We calculated the volume per atom and density of 15 crystals that contain indium with PET-OMat-S, using UPET. The results are summarized in the table. The mean atomic mass is not a result of the calculations. It follows directly from the formula.

| crystal | structure | volume per atom (Å³) | density (g/cm³) | mean atomic mass (u) |
|---|---|---|---|---|
| In4Au3Sn2 | P-3m1 | 25.2 | 9.4 | 143.07 |
| AlIn4Sb5 | Cm | 35.2 | 5.2 | 109.51 |
| In2SbAs | Pmc2_1 | 33.0 | 5.4 | 106.58 |
| Al2GaIn2Sb5 | R3m | 32.6 | 4.9 | 96.21 |
| Al2InBiAs2 | P3m1 | 28.2 | 5.2 | 87.93 |
| Al4InSb5 | Cm | 31.4 | 4.4 | 83.15 |
| SrInP | P-6m2 | 27.9 | 4.6 | 77.80 |
| BaTiInSi2 | Cmmm | 23.6 | 5.0 | 71.24 |
| AlGa3In4As4P4 | P1 | 25.0 | 4.6 | 69.94 |
| SrLiIn3P4 | P-43m | 27.0 | 3.9 | 62.55 |
| Y4InN5 | R-3m | 14.4 | 6.2 | 54.05 |
| VInC2 | P6_3mc | 14.1 | 5.6 | 47.45 |
| Al2GaInP4 | P1 | 22.2 | 3.4 | 45.30 |
| InAlN2 | R-3m | 10.7 | 6.6 | 42.45 |
| In3B5N8 | C2 | 11.3 | 4.7 | 31.91 |

Crystals with a larger volume per atom tend to have a higher mean atomic mass as well. The trend does not hold for Al4InSb5 and In4Au3Sn2. Although Al4InSb5 has a larger volume per atom (31.4 Å³ versus 25.2 Å³), its mean atomic mass is lower, at 83.15 u compared with 143.07 u. SrLiIn3P4 and BaTiInSi2 also run against the tendency: SrLiIn3P4 has the larger volume per atom (27.0 Å³ against 23.6 Å³), yet its mean atomic mass is lower (62.55 u against 71.24 u). Calculations of this kind do not show whether all of these crystals can be made, and some of them exist only on paper.